### Crystals that contain rhenium: formation energy, density and mean nearest-neighbour distance

We calculated the formation energy, density and mean nearest-neighbour distance of 7 crystals that contain rhenium with rSCAN, using VASP 6.6.1. The results are collected in the table. We did not compute the mean atomic mass. It was obtained from the chemical formula.

```
crystal    structure  formation energy (eV/atom)  density (g/cm³)  mean atomic mass (u)  mean nearest-neighbour distance (Å)
ReW3          P4/mmm                        0.02           19.822                 184.4                               2.7176
ReMo3         P4/mmm                        0.02           12.771                 118.5                               2.7153
V3Re          P4/mmm                       -0.30           10.459                  84.8                               2.5953
LiRePb2O6      Fm-3m                       -1.64            9.418                  70.4                               2.0871
ReWMoO9         P3m1                       -2.00            6.243                  50.8                               1.8724
ReWMoSe9        P3m1                        0.19            5.287                  98.1                               2.2905
ReWMoS9         P3m1                        0.00            3.892                  62.9                               2.1517
```

ReWMoSe9 came out with the highest formation energy, 0.19 eV/atom, while ReWMoO9 had the lowest formation energy, -2.00 eV/atom. On the whole, the mean atomic mass tended to be higher where the formation energy was higher. An exception to this was found in ReWMoSe9 compared with ReW3: 0.19 eV/atom against 0.02 eV/atom for the formation energy, which is higher for ReWMoSe9, but 98.1 u against 184.4 u for the mean atomic mass, which is lower for ReWMoSe9. Replacing one element by heavier members of its group gave the series ReWMoO9 -2.00 eV/atom, ReWMoS9 0.00 eV/atom, ReWMoSe9 0.19 eV/atom. The formation energy increased at each step.